Calculated electron affinity and band gap of films with (11-20) faces

The electron affinity and band gap below were calculated for 7 films with (11-20) faces with HSE06@PBE, using GPAW. Before these calculations, each structure was relaxed with LDA.

```
crystal          crystal structure   film  electron affinity (eV)  band gap (eV)
LiNbO3(11-20)                  R3c  7.6 Å                    3.63            4.6
AlGaO3(11-20)                  R3c  9.7 Å                    4.24            4.1
Zn4SeS3(11-20)                P3m1  7.6 Å                    3.02            3.7
BN(11-20)                 wurtzite  3.8 Å                    3.46            3.5
GaAlN2(11-20)                 P3m1  7.8 Å                    3.01            3.5
MgZnO2(11-20)                 R-3m  5.9 Å                    3.37            2.8
BaCa2Sb2(11-20)              P-3m1  7.6 Å                    2.59            1.5
```

The electron affinity is mostly larger where the band gap is larger. Compare Zn4SeS3(11-20) with BN(11-20). With 3.7 eV, Zn4SeS3(11-20) has the larger band gap (against 3.5 eV), yet its electron affinity of 3.02 eV is smaller than the 3.46 eV of BN(11-20). The 3 crystals that contain oxygen have a mean electron affinity of 3.75 eV. The others average 3.02 eV. The electron affinity is largest for AlGaO3(11-20), at 4.24 eV, and smallest for BaCa2Sb2(11-20), at 2.59 eV.